# The effective electron mass, band gap and density of crystals of four elements

Here I collect 7 crystals of four elements and give their effective electron mass, band gap and density, each calculated with PBE+D3(BJ)-ATM using the unnamed code.

| crystal | electron mass (mₑ) | band gap (eV) | density (g/cm³) |
|---|---|---|---|
| BaSrHf2O6 (P4/mmm) | 0.48 | 3.72 | 7.8 |
| Ba2ZrSnO6 (P4/mmm) | 0.31 | 2.23 | 6.6 |
| AlGaIn2O6 (P-6m2) | 0.23 | 1.75 | 6.1 |
| Al2GaInN4 (P-6m2) | 0.17 | 1.36 | 5.2 |
| NbCu3Se3S (R3m) | 1.11 | 1.36 | 5.4 |
| MgZnAsF (P3m1) | 0.22 | 0.41 | 3.7 |
| AlGaIn2S6 (P-6m2) | 0.09 | 0.34 | 4.1 |

As a tendency, the band gap and the density rise together in this table. The tendency does not hold for MgZnAsF and AlGaIn2S6. The band gap of MgZnAsF is 0.41 eV and that of AlGaIn2S6 is 0.34 eV, but the density of MgZnAsF, 3.7 g/cm³, is lower than the 4.1 g/cm³ of AlGaIn2S6. I find the largest band gap for BaSrHf2O6, 3.72 eV, and the smallest for AlGaIn2S6, 0.34 eV. If I take the 3 crystals that contain oxygen, their band gaps average 2.57 eV. For the rest of the table the average is 0.87 eV.